### Crystals that contain nitrogen compared by band gap and electronic permittivity

For 6 crystals that contain nitrogen, the band gap and electronic permittivity were calculated with PBEsol+D3(BJ) in VASP 6.6.1, and the results are collected below. The calculations use crystal structures that had already been relaxed with another method, PBE. The mean atomic mass listed here follows from the formula and is not an outcome of the calculations.

<table>
<tr><th>crystal</th><th>mean atomic mass (u)</th><th>band gap (eV)</th><th>electronic relative permittivity</th></tr>
<tr><td>BN (zinc blende)</td><td>12.41</td><td>4.27</td><td>4.643</td></tr>
<tr><td>Al3BN4 (P-43m)</td><td>18.47</td><td>3.23</td><td>4.912</td></tr>
<tr><td>Si3N4 (Fd-3m)</td><td>20.04</td><td>3.21</td><td>5.353</td></tr>
<tr><td>Si3N4 (P6_3/m)</td><td>20.04</td><td>4.11</td><td>4.329</td></tr>
<tr><td>AlN (zinc blende)</td><td>20.49</td><td>3.18</td><td>4.671</td></tr>
<tr><td>GaAlN2 (P3m1)</td><td>31.18</td><td>2.39</td><td>5.237</td></tr>
</table>

The band gap and the mean atomic mass largely run against each other: a larger band gap usually comes with a lower mean atomic mass. One exception is Si3N4 (P6_3/m), which has a larger band gap than Al3BN4 (4.11 eV against 3.23 eV) but a higher mean atomic mass (20.04 u against 18.47 u). Of the crystals in the table, BN has the largest band gap, at 4.27 eV, while GaAlN2 has the smallest, at 2.39 eV.